Listed below are 6 films that contain zinc together with their density of states near the Fermi level and work function. These quantities were computed at the r2SCAN+SOC level, and the unnamed code was used for all calculations. The structures used here were obtained from a preceding relaxation with PBEsol.

| crystal | crystal structure | film | DOS within 0.2 eV of the Fermi level (states/eV per atom) | work function (eV) |
|---|---|---|---|---|
| Th2ZnCu3(10-11) | – | 10 Å, Zn at the surface | 0.658 | 3.343 |
| SrZnGaPt(11-20) | R3m | 10.9 Å | 0.521 | 3.626 |
| Th3Zn4Hg2(11-20) | – | 7 Å, Zn at the surface | 0.961 | 3.705 |
| ZnPdRuPb(110) | P4mm | 6.8 Å | 0.648 | 4.391 |
| ZnSiSb2(11-20) | R3m | 6.4 Å | 0.483 | 5.049 |
| TiZnTe4(100) | P2/m | 17.7 Å | 0.448 | 5.159 |

The lowest density of states near the Fermi level is obtained for TiZnTe4(100), with 0.448 states/eV per atom, and the highest for Th3Zn4Hg2(11-20), with 0.961 states/eV per atom. On the whole, crystals with a higher density of states near the Fermi level are found to have a smaller work function. This tendency does not hold for Th3Zn4Hg2(11-20) and Th2ZnCu3(10-11). Although Th3Zn4Hg2(11-20) has the higher density of states near the Fermi level of the two (0.961 states/eV per atom against 0.658 states/eV per atom), its work function, 3.705 eV, is larger than that of Th2ZnCu3(10-11), 3.343 eV. Although Th2ZnCu3(10-11) and ZnPdRuPb(110) have nearly equal values of the density of states near the Fermi level, 0.658 states/eV per atom and 0.648 states/eV per atom, the work function is 3.343 eV for Th2ZnCu3(10-11) and 4.391 eV for ZnPdRuPb(110).